## Calculated density of states near the Fermi level, volume per atom and formation energy for crystals of three elements

Listed are 9 crystals of three elements with their density of states near the Fermi level, volume per atom and formation energy, as calculated in SIESTA with LDA. The mean atomic mass was not calculated but followed from the formula.

```
crystal          DOS within 0.2 eV of the Fermi level (states/eV per atom)  volume per atom (Å³)  formation energy (eV/atom)  mean atomic mass (u)
RuBiO3 (R3m)                                                           0.6                 12.11                       −1.21                    72
TiTaAl4 (Amm2)                                                         0.4                 15.23                       −0.35                    56
Ti3VSi4 (Pmmm)                                                         0.6                 13.49                       −0.57                    38
ReWTe4 (Cm)                                                            0.4                 24.90                        0.13                   147
Sn3TeSe5 (P3m1)                                                        0.2                 25.72                       −0.31                    98
Li2RuSb2 (Cmcm)                                                        0.5                 20.59                       −0.16                    72
PdWGe2 (P2_1)                                                          0.3                 15.04                       −0.11                   109
SiSnAs2 (I-42d)                                                        0.1                 23.22                        0.09                    74
VCu4O4 (I-4)                                                           0.5                 10.61                       −1.24                    41
```

Where the volume per atom was larger, the density of states near the Fermi level was mostly lower. The comparison of Ti3VSi4 with VCu4O4 ran the other way. With 13.49 Å³ against 10.61 Å³, Ti3VSi4 had the larger volume per atom, yet its density of states near the Fermi level of 0.6 states/eV per atom was higher than the 0.5 states/eV per atom of VCu4O4.